For 6 nickel-doped crystals, the density of states near the Fermi level and substitution energy were calculated with r2SCAN in GPAW and are given below.

```
crystal   crystal structure                      defect  DOS within 0.4 eV of the Fermi level (states/eV per atom)  substitution energy (eV)
HfN               rock salt  Ni-doped, cell of 32 atoms                                                       0.28                     3.004
RuB2                   Pmmn  Ni-doped, cell of 24 atoms                                                       0.28                     1.577
Al5Co2             P6_3/mmc  Ni-doped, cell of 28 atoms                                                       0.41                     0.796
CsCo2As2             I4/mmm  Ni-doped, cell of 25 atoms                                                       0.59                     0.044
CoSi2              fluorite  Ni-doped, cell of 24 atoms                                                       0.31                    -0.205
Ti4Si3Ge               Fmmm  Ni-doped, cell of 32 atoms                                                       0.57                    -0.491
```

Across the table, the substitution energy largely falls as the density of states near the Fermi level rises. Ni-doped Al5Co2 has a higher density of states near the Fermi level than Ni-doped CoSi2, 0.41 states/eV per atom against 0.31 states/eV per atom, but a higher substitution energy, 0.796 eV against -0.205 eV. This runs against the trend. Charge state: neutral. Reservoir for exchanged atoms: the pure elements.